## Tabulated bulk modulus, density and shear modulus for crystals that contain caesium

The bulk modulus, density and shear modulus of 13 crystals that contain caesium were calculated with PET-MAD-S 1.6 by means of UPET. The values are reported in the table below. Unlike the other quantities, the mean atomic mass follows from the formula and is not a calculated result.

| crystal | structure | bulk modulus (GPa) | density (g/cm³) | shear modulus (GPa) | mean atomic mass (u) |
|---|---|---|---|---|---|
| CsSbSe2 | P2/c | 11.74 | 4.29 | 4 | 103.15 |
| CsSnI2Br | Pmmm | 16.67 | 4.44 | 5 | 117.06 |
| Cs6ZnSnS6 | Cm | 17.49 | 3.79 | 7 | 83.85 |
| Cs3RbI4 | Im-3m | 12.17 | 4.34 | 8 | 123.97 |
| CsSrBr2Cl | Pm | 17.41 | 3.41 | 8 | 83.16 |
| Cs2CdAu4S4 | Ibam | 29.14 | 6.97 | 9 | 117.67 |
| CsK3Se6 | Cm | 15.57 | 3.63 | 9 | 72.40 |
| Cs2NaLaCl6 | Fm-3m | 19.56 | 3.21 | 10 | 64.04 |
| Cs4Ca4SbAs2P | I4mm | 20.35 | 3.61 | 12 | 82.88 |
| CsRbCaZnBr6 | F-43m | 26.25 | 4.08 | 13 | 80.33 |
| CsCdCl3 | cubic perovskite | 33.79 | 4.02 | 17 | 70.33 |
| CsK3F4 | Pm-3m | 32.61 | 3.17 | 17 | 40.77 |
| CsRbNaScF6 | P4_2/mmc | 42.06 | 4.05 | 23 | 40.03 |

The density tends to be higher where the mean atomic mass is higher. The tendency does not hold for CsSrBr2Cl and CsRbNaScF6. Here CsSrBr2Cl has the higher mean atomic mass (83.16 u, against 40.03 u for CsRbNaScF6), but its density, 3.41 g/cm³, is lower than the 4.05 g/cm³ found for CsRbNaScF6. Since density is the mean atomic mass divided by the volume per atom, the heavier atoms of CsSrBr2Cl are outweighed by the space they occupy. The volume per atom is 40.52 Å³ for CsSrBr2Cl and 16.41 Å³ for CsRbNaScF6, and this difference accounts for the lower density of CsSrBr2Cl. The crystals CsSnI2Br and Cs2CdAu4S4 have nearly the same mean atomic mass (117.06 u and 117.67 u), yet their densities differ clearly (4.44 g/cm³ and 6.97 g/cm³).